**Table of distance to the site's neighbours and maximum atomic spin moment for point defects in crystals that contain vanadium**

Each of the 8 point defects in crystals that contain vanadium in the table was calculated with HSE06 in the unnamed code, and the columns give the resulting distance to the site's neighbours and maximum atomic spin moment.

| crystal | crystal structure | defect | mean distance to neighbours (Å) | max. spin moment of an atom (μB) |
|---|---|---|---|---|
| ScV2AgO7 | C2 | W-doped, cell of 33 atoms | 1.79 | 0.8 |
| LaVO4 | P2_1/c | Hf-doped, cell of 24 atoms | 1.98 | 0.8 |
| V2O3 | R-3c | Sn-doped, cell of 40 atoms | 2.06 | 2.0 |
| YVO4 | I4_1/a | P-doped, cell of 24 atoms | 2.17 | 0.4 |
| Sr3V2O8 | R-3m | P-doped, cell of 52 atoms | 2.23 | 0.4 |
| Ba3V2O8 | R-3m | 3.12% P | 2.23 | 0.4 |
| Ca2VO3 | C2/m | Cr-doped, cell of 48 atoms | 2.23 | 3.4 |
| VPt3 | I4/mmm | 3.7% Au | 2.79 | 1.9 |

The data give no sign of a clear connection between maximum atomic spin moment and distance to the site's neighbours. The distance to the site's neighbours ranges from 1.79 Å for W-doped ScV2AgO7 to 2.79 Å for VPt3 with 3.7% Au.